# Films with (100) faces: density of states near the Fermi level and surface energy

The table below lists the density of states near the Fermi level and surface energy of 12 films with (100) faces, all calculated at the PBE level with SIESTA 5.4.2.

| crystal | crystal structure | film | DOS within 0.2 eV of the Fermi level (states/eV per atom) | surface energy (J/m²) |
|---|---|---|---|---|
| RbHg2(100) | Imma | 8.0 Å | 0.40 | 0.439 |
| CuAu3Sn4(100) | C2/m | 5.5 Å | 0.44 | 0.874 |
| LaCu2Sn2(100) | P4/nmm | 9.0 Å | 0.55 | 1.003 |
| SrZnPdSi2(100) | I-4m2 | 6.4 Å | 0.39 | 1.144 |
| MoO2(100) | P4_2/mnm | 11.7 Å | 0.49 | 1.285 |
| NbWO4(100) | Cmmm | 14.1 Å | 0.54 | 1.327 |
| Mn2SiGe(100) | P2_1 | 9.2 Å | 0.71 | 1.454 |
| Sc2Ni2Sn(100) | P4/mbm | 7.1 Å | 0.74 | 1.609 |
| ZrHf3N4(100) | Imm2 | 7.9 Å | 0.57 | 2.654 |
| ZrCo2Si2(100) | I4/mmm | 7.4 Å | 1.05 | 2.708 |
| W3Mo2(100) | C2/m | 7.0 Å | 0.87 | 3.595 |
| W2Mo(100) | C2/m | 14.3 Å | 0.78 | 3.821 |

The extremes of density of states near the Fermi level are found in ZrCo2Si2(100) (1.05 states/eV per atom) and SrZnPdSi2(100) (0.39 states/eV per atom). A higher surface energy tends to accompany a higher density of states near the Fermi level in this table. Compare SrZnPdSi2(100) with CuAu3Sn4(100): the surface energy is higher for SrZnPdSi2(100) (1.144 J/m², against 0.874 J/m²), whereas the density of states near the Fermi level is lower (0.39 states/eV per atom, against 0.44 states/eV per atom).